Computed net spin moment per atom, density of states near the Fermi level and degree of spin polarisation near the Fermi level for a set of crystals of space group I-4m2 that contain carbon

The entries of the following table give the net spin moment per atom, density of states near the Fermi level and degree of spin polarisation near the Fermi level of 6 crystals of space group I-4m2 that contain carbon, as computed with PBEsol in VASP. Of the quantities in the table, the mean atomic mass is the one that follows from the formula rather than from a calculation.

```
crystal,mean atomic mass (u),net moment per atom (μB),DOS within 0.2 eV of the Fermi level (states/eV per atom),degree of spin polarisation (%)
VWCN,65.2,0.041,0.65,5
CrWCN,65.5,0.464,0.65,20
ZrMnC,52.7,0.664,0.82,7
Er2H2C,69.7,1.164,2.00,96
NbMnC,53.3,0.674,0.69,25
TaMnC,82.6,0.659,0.63,28
```

At 1.164 μB, the net spin moment per atom of Er2H2C is largest among these crystals, and at 0.041 μB, that of VWCN is smallest. On the whole, the density of states near the Fermi level follows the net spin moment per atom, with crystals of larger net spin moment per atom mostly showing a higher density of states near the Fermi level. A counterexample is provided by TaMnC, whose net spin moment per atom of 0.659 μB is larger than the 0.041 μB of VWCN, while its density of states near the Fermi level of 0.63 states/eV per atom is lower than that of VWCN, which is 0.65 states/eV per atom.